Calculated quantities: band gaps. Set: 13 crystals that contain gallium. Method: PBE. Program: GPAW 26.7.0. Prior to these calculations, all structures were relaxed with PBE+D3(BJ). Mean atomic mass is listed for reference. It is determined by the formula and not by the calculations.

| crystal | structure | band gap (eV) | mean atomic mass (u) |
|---|---|---|---|
| VGaSe2S2 | P-6m2 | 0.00 | 57.1 |
| Ga2In2TeSe3 | P3m1 | 0.00 | 91.7 |
| GaSbP2 | P3m1 | 0.00 | 63.4 |
| NbGaSe2S2 | P3m1 | 0.00 | 64.1 |
| GaSbAs2 | P3m1 | 0.00 | 85.3 |
| GaTlSeS | P-6m2 | 0.00 | 96.3 |
| Ga2TeSe | R3m | 0.29 | 86.5 |
| Ga2In2TeSe3 | Cm | 0.33 | 91.7 |
| GaInSe2 | R3m | 0.34 | 85.6 |
| Ga12Te9Se2S | P31m | 0.36 | 90.6 |
| GaIn3Se3S | P3m1 | 0.40 | 85.4 |
| Ga4Te3S | P3m1 | 0.47 | 86.7 |
| GaInSeS | P-3m1 | 0.64 | 73.9 |

Splitting the table into the 5 crystals that contain indium and the remainder gives mean band gaps of 0.34 eV and 0.14 eV, respectively. From these data, no systematic connection between band gap and mean atomic mass can be stated.